# Bulk modulus and elastic constant C11 across a set of crystals that contain palladium

Below are the bulk modulus and elastic constant C11 of 12 crystals that contain palladium. All values come from calculations with SevenNet-0 in SevenNet.

| crystal | structure | bulk modulus (GPa) | C11 (GPa) |
|---|---|---|---|
| CrPdSb2 | P-3m1 | 99.3 | 107.44 |
| Ca2PdCl2O2 | I4/mmm | 65.2 | 139.32 |
| Co3Pd4Sn4 | P3m1 | 129.4 | 158.94 |
| CdPd | P4/mmm | 113.5 | 125.60 |
| Ni3Pd2Pt3 | P4mm | 223.2 | 273.27 |
| CoNi2Pd | P-6m2 | 195.2 | 286.24 |
| In2NiAgPd | P3m1 | 92.8 | 117.50 |
| MnPd3 | Cu3Au type | 91.9 | 115.82 |
| CoPdPt | P3m1 | 163.9 | 311.02 |
| CoNiPd2 | P-6m2 | 156.3 | 213.37 |
| NiPdSi | P3m1 | 134.2 | 216.15 |
| Fe2CoPd | P4/mmm | 140.9 | 232.38 |

The bulk modulus and the elastic constant C11 tend to rise together: crystals with a higher bulk modulus mostly show a higher elastic constant C11. The tendency does not hold for CrPdSb2 and Ca2PdCl2O2. Of the two, CrPdSb2 has the higher bulk modulus (99.3 GPa against 65.2 GPa), while its elastic constant C11 is lower: 107.44 GPa against 139.32 GPa.